Calculated quantities: densities of states near the Fermi level. Set: 12 crystals of four elements. Method: r2SCAN+D3(BJ). Program: GPAW 26.7.0. The geometries are those obtained from an earlier relaxation with PBE+D3(BJ). Mean atomic masses are obtained from the formulas, not from the calculations.

```
crystal     structure  mean atomic mass (u)  DOS within 0.2 eV of the Fermi level (states/eV per atom)
BeSiTeC           R3m                  44.2                                                      0.168
AlCuAsBr          R3m                  61.3                                                      0.400
Ga2B2PN3         Pmm2                  29.3                                                      0.166
CdHgAsBr         P3m1                 117.0                                                      0.114
GaCuSb2Se5       P3m1                  85.7                                                      0.191
AlAuPCl           R3m                  72.6                                                      0.218
ZnSiCS            R3m                  34.4                                                      0.168
AlCuAsI           R3m                  73.1                                                      0.329
CdHgAsCl         P3m1                 105.8                                                      0.136
GaCuSb2S5        P3m1                  59.7                                                      0.168
SiPbN2F2         Cmmm                  50.2                                                      0.296
GaCuSb2Te5       P3m1                 112.8                                                      0.241
```

Density of states near the Fermi level ranges from 0.114 states/eV per atom for CdHgAsBr to 0.400 states/eV per atom for AlCuAsBr. Mean atomic mass and density of states near the Fermi level do not follow each other in any evident way here. For GaCuSb2S5 0.168 states/eV per atom, GaCuSb2Se5 0.191 states/eV per atom, GaCuSb2Te5 0.241 states/eV per atom, which differ only in one element taken from successive periods of the same group, each step down the group raises the density of states near the Fermi level.